### Calculated ionisation energy, minimum direct gap and electron affinity for films that contain indium

The table below lists the ionisation energy, minimum direct gap and electron affinity of 11 films that contain indium, all calculated with HSEsol in VASP 6.6.1. The crystal structures were relaxed with PBEsol beforehand.

```
crystal,crystal structure,film,ionisation energy (eV),minimum direct gap (eV),electron affinity (eV)
Ga4InSbAs4(11-20),R3m,6.2 Å,5.31,0.9,4.61
GaInAs2(100),Pmn2_1,4.2 Å,5.65,2.2,3.45
InCuSe2(110),I-42d,8.2 Å,5.76,1.5,4.22
In3Sb2P(010),Imm2,13.4 Å,5.01,1.0,4.03
ScInN2(11-20),P3m1,7.1 Å,5.33,2.5,3.00
ScInCu2O4(010),C2/m,8.1 Å,5.18,2.0,3.23
InTe(110),C2/m,8.3 Å,5.60,1.3,4.73
GaInBP3(11-20),P3m1,7.5 Å,5.54,1.7,4.02
InP(110),zinc blende,12.5 Å,5.66,1.8,3.87
InN(10-10),wurtzite,6.1 Å,5.82,1.4,4.47
GaIn3N4(010),Cm,5.2 Å,6.00,1.4,4.58
```

Of all the crystals here, Ga4InSbAs4(11-20) has the smallest minimum direct gap, 0.9 eV, and ScInN2(11-20) the largest, 2.5 eV. As a rule, though with exceptions, the minimum direct gap is smaller where the electron affinity is larger. This does not hold for GaIn3N4(010) and In3Sb2P(010), though: the electron affinity of GaIn3N4(010) is larger (4.58 eV compared with 4.03 eV), yet its minimum direct gap is larger than that of In3Sb2P(010) (1.4 eV compared with 1.0 eV).